For this table we took 6 crystals that contain bismuth and ran PBE calculations in SIESTA to get their effective electron mass, effective hole mass, minimum direct gap and formation energy.

| crystal | electron mass (mₑ) | hole mass (mₑ) | minimum direct gap (eV) | formation energy (eV/atom) |
|---|---|---|---|---|
| Y2NbBiO7 (Imma) | 0.8 | 2.416 | 2.172 | -2.782 |
| ScBiO3 (R32) | 2.5 | 0.800 | 2.313 | -2.392 |
| K6BiSbO8 (P2) | 0.6 | 4.572 | 0.868 | -1.503 |
| Cs3BiSbBr9 (P3m1) | 0.5 | 1.506 | 2.325 | -1.490 |
| Li3Bi (P6_3/mmc) | 0.3 | 0.208 | 0.744 | -0.469 |
| Mn2BiBr (P-6m2) | 0.4 | 0.434 | 0.388 | 0.091 |

Looking down the formation energy column, Mn2BiBr came out on top with 0.091 eV/atom, while Y2NbBiO7 was at the other end with -2.782 eV/atom. There was a rough trend the other way round: a larger effective electron mass tended to come with a lower formation energy. ScBiO3 and Y2NbBiO7 were among the cases that broke the trend. With 2.5 mₑ, ScBiO3 had an effective electron mass that was larger than the 0.8 mₑ of Y2NbBiO7, and still its formation energy of -2.392 eV/atom was higher than the -2.782 eV/atom of Y2NbBiO7. Among the 3 crystals that contain oxygen, the average formation energy was -2.226 eV/atom, against -0.623 eV/atom among all the others.